Calculations with PBEsol in GPAW yield the change in volume per atom, distance to the site's neighbours and maximum atomic spin moment for 12 point defects in crystals that contain cobalt. These values make up the table.

| crystal | crystal structure | defect | change in volume (%) | mean distance to neighbours (Å) | max. spin moment of an atom (μB) |
|---|---|---|---|---|---|
| Co3Pd | P-6m2 | 25% Pt | 0.57 | 2.601 | 1.805 |
| Cs2CoF6 | Fm-3m | Al-doped, cell of 36 atoms | 0.88 | 1.836 | 0.989 |
| CoCu2 | fluorite | 25% Ru | 3.04 | 2.438 | 1.450 |
| Fe3CoNi2 | P3m1 | 25% Pt | 4.34 | 2.661 | 2.722 |
| Al2CoO4 | spinel | Zn-doped, cell of 28 atoms | 0.05 | 1.949 | 2.436 |
| Co4SiGe3 | R3 | 25% Fe, −1% biaxial strain in the (0001) plane | 0.32 | 2.591 | 0.546 |
| CoF2 | P4_2/mnm | Ni-doped, cell of 24 atoms | -0.60 | 2.007 | 2.566 |
| TiAlCoPt | Pmmm | 25% Ni | -1.59 | 2.646 | 0.671 |
| YCo2 | cubic Laves | 25% Sr | 2.83 | 3.016 | 1.178 |
| NbCo4W | F-43m | Fe-doped, cell of 24 atoms | -0.67 | 2.743 | 2.458 |
| Co2AuSn | P-6m2 | 25% Pd | -1.12 | 2.555 | 1.255 |
| CoCu5 | P-3m1 | 20% Pd | 6.34 | 2.602 | 1.735 |

No clear trend links the change in volume per atom to the distance to the site's neighbours here. The distance to the site's neighbours ranges from 1.836 Å for Al-doped Cs2CoF6 to 3.016 Å for YCo2 with 25% Sr. The distance to the site's neighbours hardly separates Fe3CoNi2 with 25% Pt (2.661 Å) from TiAlCoPt with 25% Ni (2.646 Å). The change in volume per atom does, with 4.34 % against -1.59 %.